## Calculated elastic constant C33 and shear modulus of crystals of space group R-3m

Collected here are the elastic constant C33 and shear modulus of 17 crystals of space group R-3m, as obtained from SevenNet-l3i5 calculations in SevenNet.

```
crystal	C33 (GPa)	shear modulus (GPa)
Ga4C	92.78	10.71
Li6SeC	129.90	16.54
Cs2Pb3Bi	40.93	7.42
RbBiF4	62.50	18.38
Co2Ni3Si10	220.22	27.89
ZrW3C4	384.51	61.17
LiDy4Cd2Re	90.91	11.52
CuScO2	369.60	39.51
Hf2Cr3CN4	427.84	98.73
Hf2CO	259.61	74.39
CaPbF4	113.61	28.57
FeNi4Pt2	377.06	67.17
ScAlSiO	80.15	28.62
ZnCd4O5	206.33	37.70
Sc2GeTe2Se2	11.43	6.96
ZrHf	131.77	23.29
Hf4VC5	447.73	166.92
```

In most cases, a crystal with a higher shear modulus also has a higher elastic constant C33. An exception to the tendency is found in ScAlSiO and Li6SeC, where the shear modulus is higher for ScAlSiO (28.62 GPa versus 16.54 GPa) while the elastic constant C33 of ScAlSiO is lower (80.15 GPa versus 129.90 GPa).